**Volume per atom and minimum optical phonon frequency of crystals of space group P-4m2**

Below are MACE-MPA-0 values of volume per atom and minimum optical phonon frequency for 14 crystals of space group P-4m2, obtained with MACE. Mean atomic masses are taken from the formulas rather than computed.

| crystal | volume per atom (Å³) | mean atomic mass (u) | min. optical phonon at Γ (cm⁻¹) |
|---|---|---|---|
| ZrGeO4 | 11.04 | 38 | −69 |
| Ni2PCl | 16.61 | 46 | 96 |
| Zr2TiNbO8 | 11.18 | 38 | −136 |
| ZrNbSi2O8 | 10.14 | 31 | −180 |
| ScSbO4 | 10.99 | 38 | −121 |
| ZrHf3Se8 | 24.11 | 105 | −38 |
| Zr3HfSe8 | 24.25 | 90 | −36 |
| AlSbAs2 | 28.26 | 75 | 46 |
| YTaO4 | 11.68 | 56 | −147 |
| Au2PdSn2Sb | 23.81 | 143 | −29 |
| Zr2HfSiO8 | 11.13 | 43 | −223 |
| Zr2TiSiO8 | 10.91 | 32 | −169 |
| YNbO4 | 11.79 | 41 | −183 |
| ZrTa2GeO8 | 11.45 | 54 | −106 |

Where the volume per atom is larger, the minimum optical phonon frequency is usually higher too. Counter to this, the minimum optical phonon frequency of YNbO4 (−183 cm⁻¹) is lower than that of ZrGeO4 (−69 cm⁻¹), although YNbO4 has the larger volume per atom (11.79 Å³ against 11.04 Å³).

Zr3HfSe8 and Ni2PCl also deviate, since Zr3HfSe8 has the larger volume per atom (24.25 Å³ vs. 16.61 Å³) but the lower minimum optical phonon frequency (−36 cm⁻¹ vs. 96 cm⁻¹). ZrGeO4 and Zr2HfSiO8 have nearly the same volume per atom (11.04 Å³ and 11.13 Å³) but clearly different minimum optical phonon frequencies (−69 cm⁻¹ and −223 cm⁻¹). The minimum optical phonon frequency is highest for Ni2PCl, at 96 cm⁻¹, and lowest for Zr2HfSiO8, at −223 cm⁻¹. Crystals that contain oxygen (9 in total) average −148 cm⁻¹ in minimum optical phonon frequency, the others 8 cm⁻¹. Where the phonon table shows a negative frequency, the mode is imaginary and the structure is unstable in this form. Some of these crystals exist only on paper, and calculations of this kind do not show whether all can be made.